The table below lists band gap, ionisation energy and electron affinity for 7 sheets that contain chlorine. All values were calculated with PW91 in GPAW. The geometries used here come from earlier relaxations with PBEsol.

```
crystal	band gap (eV)	ionisation energy (eV)	electron affinity (eV)
InCl	2.8	5.18	2.4
CaMg2Cl6	5.6	8.27	2.7
MgCdCl4	4.3	7.93	3.6
Mg2Cd2I5Cl3	2.2	6.13	4.0
AgBiCl4	1.5	6.05	4.5
NaBiCl4	2.8	7.59	4.7
KBiCl4	2.7	7.44	4.7
```

Crystals with a larger band gap tend to have a higher ionisation energy as well. For InCl and Mg2Cd2I5Cl3 the pattern is reversed: InCl leads in band gap (2.8 eV against 2.2 eV), yet its ionisation energy is lower (5.18 eV against 6.13 eV). At the two ends of the ionisation energy range sit CaMg2Cl6, with 8.27 eV, and InCl, with 5.18 eV.